Computed band gap and effective electron mass for crystals of space group Amm2

For 9 crystals of space group Amm2, the table gives the band gap and effective electron mass as obtained from PBEsol calculations carried out with CP2K. These calculations start from structures relaxed with PBE, not with the method used for the properties themselves.

| crystal | band gap (eV) | electron mass (mₑ) |
|---|---|---|
| Ba3ZrSnPbO9 | 0.7 | 0.225 |
| Zr3HfS8 | 0.8 | 0.269 |
| ZrHfSn2Pb4O12 | 1.9 | 0.429 |
| Ba3HfTi2O9 | 2.2 | 0.798 |
| Ba2CaTi3O9 | 2.2 | 0.776 |
| KLuTi2O6 | 2.4 | 1.815 |
| RbLuTi2O6 | 2.4 | 2.767 |
| CsLuTi2O6 | 2.7 | 1.323 |
| ZrHf3O8 | 4.3 | 0.899 |

The effective electron mass and the band gap go roughly hand in hand: a larger effective electron mass usually comes with a larger band gap. RbLuTi2O6 and ZrHf3O8 show that the rule can fail. The effective electron mass is larger for RbLuTi2O6 (2.767 mₑ) than for ZrHf3O8 (0.899 mₑ), whereas the band gap is smaller for RbLuTi2O6 (2.4 eV) than for ZrHf3O8 (4.3 eV). Down one group of the periodic table, the effective electron mass changes direction along the way: KLuTi2O6 1.815 mₑ, RbLuTi2O6 2.767 mₑ, CsLuTi2O6 1.323 mₑ.